Minimum direct gaps results for crystals of four elements

This record gives calculated minimum direct gaps for 14 crystals of four elements. The calculations were run in GPAW with PBEsol. The crystal structures had been relaxed with PBE beforehand. No calculation was needed for the mean atomic mass, which followed from the formula.

```
crystal             mean atomic mass (u)  minimum direct gap (eV)
ZrHfPb2O6 (Pmm2)                   78.01                     2.74
Ba2TiSnO6 (P4mm)                   53.72                     2.69
ZrHf2SnO8 (Pmm2)                   57.91                     2.38
SrZrAl2O6 (P4/mmm)                 32.88                     2.25
Sr2TiPbO6 (Amm2)                   52.63                     1.71
KLiZrS3 (Cmcm)                     38.91                     1.51
ScGa2InN4 (Pm)                     44.41                     1.44
AlGaCu2O4 (C2/m)                   35.97                     1.37
KNaBi2O6 (R3)                      57.60                     1.28
CaLi3MnN3 (R-3)                    19.73                     0.92
BaTiAl2O6 (P4/mmm)                 33.52                     0.84
Al2BAs2P (Imm2)                    40.93                     0.61
AlB2SbP2 (P3m1)                    38.72                     0.48
Zr2HfTiSe8 (I-42m)                 86.71                     0.25
```

The data showed no consistent trend between the mean atomic mass and the minimum direct gap. The mean minimum direct gap was 1.91 eV among the 8 crystals that contain oxygen and 0.87 eV among the rest.